## Comparing formation energy, band gap and mean nearest-neighbour distance among crystals that contain oxygen

The table below lists the calculated formation energy, band gap and mean nearest-neighbour distance of 9 crystals that contain oxygen, obtained with PBE in VASP. Note on the columns: the mean atomic mass is derived from the formula, not from the calculations.

```
crystal     structure  formation energy (eV/atom)  band gap (eV)  mean nearest-neighbour distance (Å)  mean atomic mass (u)
Ag6AsNO8          P23                     -0.2891           0.00                               1.8683                    54
PbTiO3           P4mm                     -2.3424           1.92                               1.9930                    61
HfTa3O8          C2/m                     -2.7743           0.00                               2.0444                    71
ScAlIn2O6      P4/mmm                     -1.7770           0.00                               2.0528                    40
RbKNb2O6         P4mm                     -2.5416           1.64                               2.0881                    41
Hf2Sn3O10        Cmmm                     -2.3913           2.19                               2.0909                    58
SrPt3O4         Pm-3n                     -1.0476           0.00                               2.1554                    92
BaSrHfTiO6        I-4                     -3.2425           2.44                               2.1646                    55
Sr2HfO4        I4/mmm                     -3.1989           3.69                               2.1730                    60
```

The highest formation energy in the table belongs to Ag6AsNO8 (-0.2891 eV/atom), and the lowest to BaSrHfTiO6 (-3.2425 eV/atom). There is a general trend for the band gap to be smaller where the formation energy is higher. Not every crystal follows this pattern. Compare PbTiO3 and HfTa3O8, whose formation energy values are -2.3424 eV/atom and -2.7743 eV/atom, respectively. Although the formation energy of PbTiO3 is higher, its band gap (1.92 eV) is larger than that of HfTa3O8 (0.00 eV). On average, the formation energy comes to -2.9018 eV/atom for the 4 crystals that contain hafnium and to -1.5995 eV/atom for the others.

Band gaps calculated with PBE are usually smaller than measured ones.